Calculations with G0W0@LDA in ABINIT 10.8.3 provided the band gaps for the 11 crystals that contain tin in the following table. Before these calculations, all structures had been relaxed with PBEsol. The mean atomic mass is not a result of the calculations but follows directly from the formula.

```
crystal,structure,mean atomic mass (u),band gap (eV)
SnSiO4,F-43m,35.1,6.2
SnSiO4,I-4,35.1,6.1
SnSiO4,Cmmm,35.1,4.3
TiSnO4,Cmmm,38.4,3.4
CaSnO3,cubic perovskite,41.4,3.6
GeSnO4,Cmmm,42.6,2.9
SnNF,half-Heusler,50.6,1.0
NaSnN,P6_3mc,51.9,1.7
SnPbO3,cubic perovskite,74.8,3.0
ZrNiSn,half-Heusler,89.5,0.9
HfNiSn,half-Heusler,118.6,0.8
```

On the whole, the mean atomic mass runs against the band gap, with a larger band gap usually accompanied by a lower mean atomic mass. Compared with SnNF, SnPbO3 has the larger band gap (3.0 eV against 1.0 eV), but its mean atomic mass, 74.8 u, is higher than the 50.6 u of SnNF.